Computed surface energy and mean nearest-neighbour distance of films with (100) faces

Using UPET 0.3.1 and PET-OMat-S, the surface energy and mean nearest-neighbour distance were calculated for 9 films with (100) faces. The results are tabulated below.

```
crystal        crystal structure    film  surface energy (J/m²)  mean nearest-neighbour distance (Å)
In3SbP2(100)               I-4m2  10.8 Å                    0.4                                2.624
In3AsP2(100)               I-4m2   6.4 Å                    0.6                                2.587
Sc3GaN4(100)              I4/mmm   4.5 Å                    0.9                                2.120
VO2(100)                  rutile   9.1 Å                    1.0                                1.870
SnO2(100)                 rutile   9.5 Å                    1.1                                2.059
NiPtSiGe(100)             Pmn2_1   8.7 Å                    1.3                                2.364
IrO2(100)                 rutile  11.2 Å                    1.8                                1.971
Hf2Cu(100)                I4/mmm   4.7 Å                    1.9                                2.769
Sc4AlN5(100)                C2/m  18.2 Å                    3.0                                2.123
```

Comparing the mean nearest-neighbour distance with the surface energy across the table reveals no consistent pattern. With mean nearest-neighbour distances of 2.120 Å and 2.123 Å, Sc3GaN4(100) and Sc4AlN5(100) are nearly alike in this respect, but their surface energies, 0.9 J/m² and 3.0 J/m², are clearly apart. Of all entries, Hf2Cu(100) shows the largest mean nearest-neighbour distance (2.769 Å). At the other end stands VO2(100), with 1.870 Å.